Listed below are 10 crystals with the Heusler structure that contain palladium together with their Fermi velocity, density, mean nearest-neighbour distance and density of states near the Fermi level, each obtained from a rev-vdW-DF2 calculation in CP2K 2026.2.

```
crystal,mean Fermi velocity (×10⁵ m/s),density (g/cm³),mean nearest-neighbour distance (Å),DOS within 0.2 eV of the Fermi level (states/eV per atom)
Hf2ZnPd,3.039,12.121,2.8654,1.247
LuPd2Sn,5.744,11.079,2.9105,0.454
ScPd2Sn,4.848,8.724,2.8551,0.511
LiPd2Sn,8.282,8.641,2.7643,0.422
LiPd2Sb,7.414,8.607,2.7763,0.437
LiPd2Ge,6.910,8.595,2.6374,0.465
ScGaPd2,6.300,8.461,2.7534,0.492
Zr2ZnPd,2.748,7.864,2.8961,1.390
ScAlPd2,6.318,7.357,2.7534,0.485
Sc2ZnPd,4.446,5.988,2.8672,0.650
```

The largest mean nearest-neighbour distance in the table belongs to LuPd2Sn (2.9105 Å). The smallest mean nearest-neighbour distance belongs to LiPd2Ge (2.6374 Å). There is a general tendency for the Fermi velocity to be lower where the mean nearest-neighbour distance is larger, although the pattern is not strict. One departure from the trend involves LuPd2Sn and Hf2ZnPd. The mean nearest-neighbour distance is 2.9105 Å for LuPd2Sn and 2.8654 Å for Hf2ZnPd, whereas the Fermi velocity is 5.744 ×10⁵ m/s and 3.039 ×10⁵ m/s respectively, so the Fermi velocity of LuPd2Sn is higher despite its larger mean nearest-neighbour distance.